The following table gives calculated values of band gaps for 10 crystals of space group C2. The calculations were carried out in GPAW at the r2SCAN level. As a preliminary step, the crystal structures had been relaxed with PBEsol, and these structures were then used unchanged. The mean atomic mass is included for comparison. It follows from the formula and is not an outcome of the calculations.

```
crystal     band gap (eV)  mean atomic mass (u)
TiMoSi2Ge2          0.000                 57.54
VZnAs               0.000                 63.75
Cd2Ge2As3P          0.400                 78.23
Ga3In2P5            1.822                 59.37
Al5Ga2As7           1.823                 57.06
SiGe2S6             1.949                 40.63
AlBN2               3.205                 16.45
ScInSi2O7           4.325                 29.81
Si6GeSnO16          4.681                 25.66
ScAlSi2O7           5.340                 21.83
```

On the whole, the mean atomic mass is lower where the band gap is larger, even if not every pair of crystals follows this pattern. Not all crystals follow the trend, as Si6GeSnO16 and AlBN2 show. The band gap is larger for Si6GeSnO16 (4.681 eV versus 3.205 eV), but the mean atomic mass of Si6GeSnO16, 25.66 u, is higher than that of AlBN2, 16.45 u. Splitting the table into the 3 crystals that contain oxygen and the rest, we obtain mean band gap values of 4.782 eV and 1.314 eV, respectively.